### The mean nearest-neighbour distance and surface energy of films with (100) faces from calculation

For each of 17 films with (100) faces, the table gives the mean nearest-neighbour distance and surface energy as calculated with rigid-ion Morse in LAMMPS 22 Jul 2025.

| crystal | crystal structure | film | mean nearest-neighbour distance (Å) | surface energy (J/m²) |
|---|---|---|---|---|
| MgZn3O4(100) | Imm2 | 8.6 Å | 1.986 | 1.15 |
| Ca2SnO4(100) | Pbam | 5.7 Å | 2.103 | 1.72 |
| GeO2(100) | rutile | 4.4 Å | 1.764 | 2.05 |
| TiO2(100) | P4_2/mnm | 9.2 Å | 1.883 | 1.85 |
| GeSnO4(100) | Cmmm | 6.5 Å | 1.862 | 2.00 |
| Mg4ZnO5(100) | C2/m | 8.6 Å | 1.988 | 2.87 |
| SrCaTi2O6(100) | I-42m | 8.1 Å | 1.988 | 1.56 |
| BaSrZr2O6(100) | I-42m | 8.8 Å | 2.171 | 1.95 |
| MgZn4O5(100) | I-4 | 14.4 Å | 1.952 | 2.00 |
| Mg2SnO4(100) | Pbam | 7.8 Å | 1.998 | 1.72 |
| Sr2ZrSnO6(100) | P4/mbm | 8.7 Å | 2.122 | 1.76 |
| Mg3Zn2O5(100) | C2/m | 8.7 Å | 1.978 | 2.78 |
| ZrGeO4(100) | Cmmm | 9.8 Å | 1.913 | 2.33 |
| CaLi2SiO4(100) | I-42m | 10.0 Å | 1.784 | 1.24 |
| ZrO2(100) | Pca2_1 | 8.0 Å | 2.049 | 2.11 |
| MgZnO2(100) | Cmmm | 7.9 Å | 1.895 | 2.89 |
| Zr2SiSnO8(100) | I-4m2 | 3.4 Å | 1.835 | 1.66 |

The largest mean nearest-neighbour distance in the table belongs to BaSrZr2O6(100) (2.171 Å), the smallest to GeO2(100) (1.764 Å). In this table, the surface energy and the mean nearest-neighbour distance show no clear relation.